VASP 6.6.1 calculations at the r2SCAN level were carried out for 12 films that contain gallium, and the resulting minimum direct gap, electron affinity and surface energy are tabulated below.

| crystal | crystal structure | film | minimum direct gap (eV) | electron affinity (eV) | surface energy (J/m²) |
|---|---|---|---|---|---|
| ScGaO3(001) | Pnma | 7.5 Å | 3.4 | 3.4 | 1.67 |
| AlGa2In2P5(11-20) | R3m | 7.9 Å | 1.9 | 4.0 | 0.77 |
| AlGa2As2P(010) | Imm2 | 17.8 Å | 1.8 | 4.2 | 0.71 |
| Sc5GaN6(010) | C2/m | 9.4 Å | 1.5 | 2.4 | 2.74 |
| AlGaIn3Sb5(11-20) | R3m | 9.0 Å | 1.2 | 3.9 | 0.46 |
| GaIn4Sb5(100) | I-4m2 | 4.6 Å | 1.0 | 4.0 | 0.39 |
| GaInAg2Se4(100) | I-4 | 12.0 Å | 0.9 | 5.1 | 0.60 |
| AlGa2InSb4(11-20) | R3m | 11.0 Å | 0.9 | 4.0 | 0.52 |
| GaInBiAs(11-20) | R3m | 11.0 Å | 0.6 | 4.0 | 0.46 |
| AlGaIn4N6(010) | Cm | 5.1 Å | 0.5 | 4.4 | 1.74 |
| Ga3Sb2As(100) | I-4m2 | 6.3 Å | 0.5 | 4.6 | 0.62 |
| Ga2BSbAs2(11-20) | P3m1 | 5.8 Å | 0.4 | 4.9 | 0.79 |

Of all entries, the electron affinity is largest for GaInAg2Se4(100) (5.1 eV) and smallest for Sc5GaN6(010) (2.4 eV). Crystals with a larger electron affinity tend to have a smaller minimum direct gap. An exception is formed by GaInAg2Se4(100) and AlGaIn4N6(010): the electron affinity of GaInAg2Se4(100) (5.1 eV) is larger than that of AlGaIn4N6(010) (4.4 eV), yet its minimum direct gap (0.9 eV) is larger than that of AlGaIn4N6(010) (0.5 eV).